**Computed values: maximum gap near the Fermi level and distance to the site's neighbours of point defects in crystals that contain germanium**

The table below lists the maximum gap near the Fermi level and distance to the site's neighbours of 14 point defects in crystals that contain germanium, all calculated with rev-vdW-DF2 in VASP 6.6.1.

```
crystal      crystal structure                                             defect  max. gap near the Fermi level (eV)  mean distance to neighbours (Å)
Ge2SeS                  Pmn2_1  12.5% Br, +2.4% biaxial strain in the (010) plane                               1.111                             2.95
GeS                       Pnma                                           6.25% Ag                               1.090                             2.53
Ge4S3O                      Pm                                           12.5% In                               0.866                             2.60
GeSnO2                  P4/nmm                          N-doped, cell of 32 atoms                               0.730                             2.16
Sc2Ge2Te5                P-3m1                                              5% Sb                               0.545                             2.94
Ge2BiSbTe5                P3m1                                              5% As                               0.386                             2.84
GeBi2Sb2Te7              P-3m1                          P-doped, cell of 36 atoms                               0.378                             2.82
Ge4SnTe5                   R3m                                            6.67% I                               0.368                             3.25
GeBiSbTe4                  R3m                         Se-doped, cell of 28 atoms                               0.366                             2.90
Ge3SnTeSe3                  Pm                                           8.33% Sb                               0.324                             2.74
GeSnSe2                 Pmn2_1                                           12.5% Al                               0.321                             2.51
Ge2Sb2Te5                P-3m1                         As-doped, cell of 36 atoms                               0.261                             2.77
GeSb4Te7                 P-3m1                         Ti-doped, cell of 36 atoms                               0.235                             2.86
GeSb2Te4                   R3m                         Sn-doped, cell of 28 atoms                               0.208                             3.11
```

The largest maximum gap near the Fermi level belongs to Ge2SeS with 12.5% Br, at 1.111 eV. At the other end sits Sn-doped GeSb2Te4, whose maximum gap near the Fermi level of 0.208 eV is the smallest in the table. Within this table, knowing the maximum gap near the Fermi level of a crystal does not help to predict its distance to the site's neighbours in any clear way. If we average separately, the 3 crystals that contain sulfur reach a mean maximum gap near the Fermi level of 1.022 eV, and the rest reach 0.375 eV.